Crystals of two elements: band gaps

The band gaps given here for 10 crystals of two elements are computed values. They come from HSEsol calculations carried out with VASP. The geometries used here come from an earlier relaxation with PBE+D3(BJ). The mean atomic mass is derived from the formula of each crystal. It is not an output of the calculations.

```
crystal            band gap (eV)  mean atomic mass (u)
GeF4 (I4/mmm)               5.90                    30
CdCl2 (P-4m2)               4.20                    61
SnS2 (I-42d)                2.56                    61
WS2 (P6_3/mmc)              1.38                    83
RuSe2 (Pa-3)                1.08                    86
TiS3 (P2_1/m)               1.03                    36
Bi2S3 (R-3m)                0.99                   103
TiTe2 (CdI2 type)           0.00                   101
In2Te3 (P3m1)               0.00                   122
PtSe2 (CdI2 type)           0.00                   118
```

There is an inverse tendency between band gap and mean atomic mass. Crystals with a larger band gap mostly show a lower mean atomic mass. An example against the trend is WS2. Its band gap of 1.38 eV exceeds the 1.03 eV of TiS3. Its mean atomic mass of 83 u is nonetheless higher than that of TiS3, which is 36 u.